# Formation energy, density and volume per atom for a set of crystals of space group P6_3/mmc

The formation energy, density and volume per atom of 9 crystals of space group P6_3/mmc were computed with PBEsol in VASP 6.6.1. The table collects the results.

| crystal | formation energy (eV/atom) | density (g/cm³) | volume per atom (Å³) |
|---|---|---|---|
| CsScBr3 | -1.8520 | 4.4 | 31.585 |
| Ti2VC2 | -0.6369 | 5.0 | 11.429 |
| HfFe2 | -0.3628 | 11.9 | 13.493 |
| Li2CuSb | -0.4145 | 4.7 | 17.648 |
| Mg2Sc | 0.0265 | 2.2 | 23.126 |
| TiGe | -0.1565 | 4.8 | 20.852 |
| Ca2Sn | -0.6949 | 3.8 | 29.045 |
| Cu3Sn | -0.0293 | 9.3 | 13.864 |
| CaHCl | -1.5083 | 2.6 | 16.439 |

The volume per atom tends to be smaller in crystals whose density is higher. An exception is CsScBr3. Its density is higher than that of Mg2Sc (4.4 g/cm³ against 2.2 g/cm³), but its volume per atom is larger: 31.585 Å³ against 23.126 Å³. CsScBr3 is denser than Mg2Sc despite its larger volume per atom, because its atoms are heavier on average, at 83.52 u against 31.19 u. TiGe and CaHCl likewise depart from the trend. Of the two, TiGe has the higher density (4.8 g/cm³ and 2.6 g/cm³). The volume per atom of TiGe (20.852 Å³) is nonetheless larger than that of CaHCl (16.439 Å³). The higher density of TiGe relative to CaHCl comes from its heavier atoms. The mean atomic mass is 60.25 u for TiGe and 25.51 u for CaHCl. This outweighs the larger volume per atom of TiGe. CsScBr3 has the largest volume per atom, at 31.585 Å³, and Ti2VC2 the smallest, at 11.429 Å³.